Calculated outward shift of the neighbours and maximum shift of a host atom of point defects in crystals that contain antimony

The table below lists the outward shift of the neighbours and maximum shift of a host atom of 8 point defects in crystals that contain antimony, all calculated with PBE in GPAW.

```
crystal       crystal structure                                                       defect  mean outward shift of neighbours (Å)  max. shift of a host atom (Å)
Ga4SbAs3                    R3m                   As vacancy (site 2 of 3), cell of 31 atoms                                  −0.2                          0.610
Ga3InSb2As2                Amm2                          Sb-on-As antisite, cell of 32 atoms                                   0.1                          0.135
Al2In4Sb3As3                 Cm                   As vacancy (site 2 of 3), cell of 23 atoms                                   0.1                          0.707
Ga3Sb2As                   P3m1  As-on-Ga antisite (next to 3 As and 1 Sb), cell of 24 atoms                                   0.1                          0.112
Ga4Sb3As                   Amm2                                 As vacancy, cell of 31 atoms                                   0.0                          0.636
Al2GaSb2As                   Cm                   Al vacancy (site 1 of 4), cell of 23 atoms                                  −0.3                          0.364
AlGa2SbAs2                   Cm                   Ga vacancy (site 2 of 4), cell of 23 atoms                                  −0.2                          0.372
In4Sb2AsP                    Pm            As-on-Sb antisite (site 2 of 2), cell of 32 atoms                                  −0.1                          0.144
```

As far as this table goes, the outward shift of the neighbours and the maximum shift of a host atom are not related in any obvious way. No crystal in the table has a maximum shift of a host atom above that of the As vacancy in Al2In4Sb3As3 (0.707 Å) or below that of the As-on-Ga antisite in Ga3Sb2As (0.112 Å).